The table below lists the maximum zone-centre phonon frequency without LO shift, minimum optical phonon frequency, shear modulus and Poisson's ratio of 14 crystals of two elements, all calculated with AM05 in SIESTA.

| crystal | structure | max. phonon at Γ, no LO shift (cm⁻¹) | min. optical phonon at Γ (cm⁻¹) | shear modulus (GPa) | Poisson's ratio |
|---|---|---|---|---|---|
| Mg2Si | antifluorite | 285 | 277.3 | 46.4 | 0.1847 |
| AlN | wurtzite | 718 | 234.8 | 119.1 | 0.2508 |
| CoSi | P2_13 | 455 | 215.0 | 137.0 | 0.2687 |
| SiO2 | rutile | 927 | 211.0 | 205.3 | 0.2101 |
| Mg2Sn | antifluorite | 235 | 192.7 | 29.6 | 0.2263 |
| Mg2Pb | antifluorite | 232 | 180.5 | 24.4 | 0.2530 |
| RuSi | P2_13 | 452 | 166.8 | 118.6 | 0.2876 |
| Cu3Ag | Cu3Au type | 260 | 151.0 | 52.0 | 0.3524 |
| NiSb | NiAs type | 288 | 137.6 | 55.9 | 0.3103 |
| NaCd3 | Cu3Au type | 219 | 76.2 | 14.9 | 0.3337 |
| GaAs | wurtzite | 267 | 55.8 | 42.1 | 0.2374 |
| InP | wurtzite | 325 | 52.1 | 32.2 | 0.2840 |
| NaSn3 | Cu3Au type | 172 | 49.8 | 11.9 | 0.3625 |
| SrLa | R-3m | 112 | 49.0 | 10.6 | 0.2904 |

At the top end of the Poisson's ratio range sits NaSn3 with 0.3625, and at the bottom end sits Mg2Si with 0.1847. There is a general tendency for the Poisson's ratio to be lower in crystals whose minimum optical phonon frequency is higher. Counterexample: RuSi, minimum optical phonon frequency 166.8 cm⁻¹, Poisson's ratio 0.2876, against GaAs, minimum optical phonon frequency 55.8 cm⁻¹, Poisson's ratio 0.2374. The minimum optical phonon frequency is higher for RuSi, the Poisson's ratio higher. Cu3Ag also breaks the pattern relative to InP. With 151.0 cm⁻¹, its minimum optical phonon frequency is higher than the 52.1 cm⁻¹ of InP, while its Poisson's ratio is higher, at 0.3524 compared with 0.2840. The 3 crystals that contain magnesium have a mean Poisson's ratio of 0.2213. The rest average 0.2898.